Below are the Fermi velocities of 8 crystals of space group P-6m2. We calculated them with r2SCAN, using the unnamed plane-wave code. The calculations used structures already relaxed with a different method, PBE. Unlike the other values, the mean atomic mass is simply worked out from the formula.

```
crystal	mean Fermi velocity (×10⁵ m/s)	mean atomic mass (u)
Cu2TeSe	6.1	83
Cu2BiBr	5.9	104
Cd2BiBr	5.5	128
Ag2SnBi	10.6	136
Cd2Bi	9.8	145
Cu2SeO	2.7	56
Cu2SeS	4.4	60
ZrNbN2	4.2	53
```

Of all the crystals here, Ag2SnBi has the highest Fermi velocity: 10.6 ×10⁵ m/s. At the other end sits Cu2SeO, with 2.7 ×10⁵ m/s. Here mean atomic mass and Fermi velocity mostly rise together. A higher mean atomic mass usually comes with a higher Fermi velocity.

Compare Cd2BiBr and Cu2TeSe. Cd2BiBr has the higher mean atomic mass, 128 u against 83 u. But its Fermi velocity, 5.5 ×10⁵ m/s, is lower than the 6.1 ×10⁵ m/s of Cu2TeSe. Split the table in two. The 4 crystals that contain bismuth have a mean Fermi velocity of 8.0 ×10⁵ m/s. The others have a mean of 4.3 ×10⁵ m/s.